Computed minimum direct gaps, crystals of three elements

The table below lists the minimum direct gaps of 9 crystals of three elements, which we calculate with HSE06 in VASP. We take the structures from an earlier relaxation with r2SCAN+rVV10. The column for mean atomic mass comes from the formula alone.

```
crystal    structure  minimum direct gap (eV)  mean atomic mass (u)
Sc2Ge2O5       P-3m1                    1.596                    35
MnPS3           C2/m                    3.069                    36
ZnMoO4        I4_1/a                    3.199                    38
WMo3O12         Amm2                    1.932                    41
Mo4TeS7          R3m                    2.029                    61
GeSb2Se4         R3m                    0.349                    90
Sc2Ge2Te5      P-3m1                    1.110                    97
ZrHfSe4         P2/m                    1.267                    98
Pb2TeSe       P2_1/m                    0.998                   155
```

The table places ZnMoO4 at one end of the minimum direct gap range, with 3.199 eV, and GeSb2Se4 at the other, with 0.349 eV. As a rule, where the minimum direct gap is larger, the mean atomic mass is lower.

The tendency does not hold for ZnMoO4 and Sc2Ge2O5. With 3.199 eV against 1.596 eV, ZnMoO4 has the larger minimum direct gap, yet its mean atomic mass (38 u) is higher than that of Sc2Ge2O5 (35 u). Averaging the minimum direct gap gives 0.871 eV over the 3 crystals that contain selenium and 2.156 eV over the others.